## Results for crystals of two elements: effective hole mass, effective electron mass and minimum direct gap

We calculate effective hole mass, effective electron mass and minimum direct gap for 13 crystals of two elements with PW91, running FLEUR MaX-R8.1, and list the results below. Before these calculations, another method, PBEsol, relaxes the crystal structures. Unlike the other columns, the mean atomic mass is read off the formula rather than computed.

```json
[
  {"crystal": "GaAs (zinc blende)", "hole mass (mₑ)": 0.1, "electron mass (mₑ)": 0.026, "minimum direct gap (eV)": 0.43, "mean atomic mass (u)": 72},
  {"crystal": "SnC (zinc blende)", "hole mass (mₑ)": 0.2, "electron mass (mₑ)": 0.078, "minimum direct gap (eV)": 0.78, "mean atomic mass (u)": 65},
  {"crystal": "SnC (P6_3mc)", "hole mass (mₑ)": 0.2, "electron mass (mₑ)": 0.088, "minimum direct gap (eV)": 0.88, "mean atomic mass (u)": 65},
  {"crystal": "ZnS (zinc blende)", "hole mass (mₑ)": 0.4, "electron mass (mₑ)": 0.176, "minimum direct gap (eV)": 2.19, "mean atomic mass (u)": 49},
  {"crystal": "SiC (zinc blende)", "hole mass (mₑ)": 0.5, "electron mass (mₑ)": 0.295, "minimum direct gap (eV)": 4.58, "mean atomic mass (u)": 20},
  {"crystal": "CsI (rock salt)", "hole mass (mₑ)": 1.2, "electron mass (mₑ)": 0.345, "minimum direct gap (eV)": 4.07, "mean atomic mass (u)": 130},
  {"crystal": "BeSe (zinc blende)", "hole mass (mₑ)": 0.4, "electron mass (mₑ)": 0.349, "minimum direct gap (eV)": 4.40, "mean atomic mass (u)": 44},
  {"crystal": "Al2O3 (C2/m)", "hole mass (mₑ)": 4.3, "electron mass (mₑ)": 0.381, "minimum direct gap (eV)": 4.95, "mean atomic mass (u)": 20},
  {"crystal": "BN (zinc blende)", "hole mass (mₑ)": 0.5, "electron mass (mₑ)": 0.387, "minimum direct gap (eV)": 8.88, "mean atomic mass (u)": 12},
  {"crystal": "CsF (rock salt)", "hole mass (mₑ)": 1.8, "electron mass (mₑ)": 0.408, "minimum direct gap (eV)": 5.79, "mean atomic mass (u)": 76},
  {"crystal": "SrS (rock salt)", "hole mass (mₑ)": 0.5, "electron mass (mₑ)": 0.412, "minimum direct gap (eV)": 2.89, "mean atomic mass (u)": 60},
  {"crystal": "RbCl (rock salt)", "hole mass (mₑ)": 1.7, "electron mass (mₑ)": 0.426, "minimum direct gap (eV)": 5.08, "mean atomic mass (u)": 60},
  {"crystal": "BiF3 (ReO3 type)", "hole mass (mₑ)": 0.3, "electron mass (mₑ)": 0.445, "minimum direct gap (eV)": 3.10, "mean atomic mass (u)": 66}
]
```

BN has the largest minimum direct gap in the table, at 8.88 eV, and GaAs the smallest, at 0.43 eV. The table shows the effective hole mass mostly following the minimum direct gap: larger minimum direct gap, larger effective hole mass.

BN and Al2O3 do not fit the tendency. With the larger minimum direct gap (8.88 eV against 4.95 eV), BN still has the smaller effective hole mass (0.5 mₑ against 4.3 mₑ). For the 3 entries that contain carbon, the mean minimum direct gap comes to 2.08 eV. The other entries give 4.18 eV.